**Calculated change in volume per atom and distance to the site's neighbours of point defects in crystals that contain nickel**

For 14 point defects in crystals that contain nickel, change in volume per atom and distance to the site's neighbours were computed. The method was SevenNet-l3i5, and the program was SevenNet. The table shows the results.

| crystal | crystal structure | defect | change in volume (%) | mean distance to neighbours (Å) |
|---|---|---|---|---|
| MnFe2Ni9 | Cmmm | 5.56% Ag | 3.5 | 2.61 |
| Fe5Co2Ni3 | P2/m | 20% Pt | 2.4 | 2.57 |
| GeNi2O4 | spinel | P-doped, cell of 56 atoms | 2.0 | 2.18 |
| FeNi3 | Cmmm | 8.33% Cu | 1.7 | 2.52 |
| MnFe2Ni7Pd2 | Pm | 7.14% Al | 1.4 | 2.60 |
| MnNi2Sb | Heusler | 6.25% Li | 0.7 | 2.69 |
| Ni7Si4 | P-6m2 | Cu-doped, cell of 33 atoms | 0.3 | 2.26 |
| FeNi4Ir2Ge | Pmmm | 12.5% Cu, −0.5% biaxial strain in the (100) plane | 0.3 | 2.60 |
| NiPdSi | P-62m | Fe-doped, cell of 27 atoms | 0.3 | 2.30 |
| Fe3Ni2 | P4/mmm | 12.5% Co | 0.3 | 2.52 |
| NiCuPd4Sn2 | Pmmm | 25% Pt | 0.0 | 2.81 |
| NiMo | P4/mmm | 25% W, +1.6% biaxial strain in the (001) plane | 0.0 | 2.66 |
| Al5Ni2Ru3 | P2/m | 16.7% Mn | -0.3 | 2.75 |
| Co5Ni4Pd | P3m1 | 25% Fe | -0.6 | 2.49 |

MnFe2Ni9 with 5.56% Ag has the largest change in volume per atom in the table, 3.5 %. The smallest change in volume per atom belongs to Co5Ni4Pd with 25% Fe, with -0.6 %. No clear link between the change in volume per atom and the distance to the site's neighbours appears here.